Worked example with crystals of space group R-3m: effective hole mass, formation energy and effective electron mass

The table below lists the effective hole mass, formation energy and effective electron mass of 8 crystals of space group R-3m, all calculated with PBEsol in SIESTA.

```
crystal	hole mass (mₑ)	formation energy (eV/atom)	electron mass (mₑ)
Y6ScInN8	0.633	-1.857	0.26
KNaI2	0.886	-1.668	0.29
RbKSn2O3	0.197	-1.486	0.27
Mg4SnSe3S2	0.734	-1.202	0.30
RbKI2O8	3.323	-0.493	0.76
Li4ZnP2	0.628	-0.492	0.50
Li4CdP2	0.628	-0.491	0.44
GaCuS2	0.598	-0.383	0.31
```

Next, compare formation energy and effective electron mass. In this table, a higher formation energy usually goes along with a larger effective electron mass. Looking closely, GaCuS2 and RbKI2O8 do not fit the pattern. The formation energy is −0.383 eV/atom for GaCuS2 and −0.493 eV/atom for RbKI2O8, while the effective electron mass is 0.31 mₑ for GaCuS2 and 0.76 mₑ for RbKI2O8, so the effective electron mass of GaCuS2 is smaller. Even with almost the same formation energy, −0.493 eV/atom for RbKI2O8 and −0.492 eV/atom for Li4ZnP2, these two crystals differ clearly in effective electron mass, at 0.76 mₑ and 0.50 mₑ. A quick scan shows that the formation energy ranges from −1.857 eV/atom for Y6ScInN8 up to −0.383 eV/atom for GaCuS2.